### Computed minimum direct gap, refractive index and birefringence for crystals that contain oxygen

For 7 crystals that contain oxygen we calculated the minimum direct gap, refractive index and birefringence with PBEsol+D3(BJ), using Quantum ESPRESSO 7.5. The results are collected in the table below. The structures used here were first relaxed with PBEsol. The tabulated values were then calculated on those fixed structures.

| crystal | structure | minimum direct gap (eV) | long-wavelength refractive index | birefringence, extraordinary less ordinary index |
|---|---|---|---|---|
| CdAl2O4 | spinel | 2.7 | 1.944 | 0.00 |
| MgGa2O4 | spinel | 3.3 | 1.926 | 0.00 |
| SiO2 | fluorite | 1.9 | 2.090 | 0.00 |
| SiO2 | P3_121 | 6.0 | 1.577 | 0.01 |
| SiO2 | P3_221 | 6.0 | 1.577 | 0.01 |
| SiO2 | I4_1/amd | 6.8 | 1.808 | 0.02 |
| SiO2 | rutile | 5.4 | 1.866 | 0.05 |

Sorting by refractive index and by minimum direct gap gives broadly opposite orders, since crystals with a higher refractive index tend to have a smaller minimum direct gap. SiO2 (I4_1/amd) and SiO2 (P3_121) go against this tendency. The refractive index of SiO2 (I4_1/amd) (1.808) is higher than that of SiO2 (P3_121) (1.577), yet its minimum direct gap (6.8 eV) is larger than the minimum direct gap of SiO2 (P3_121) (6.0 eV).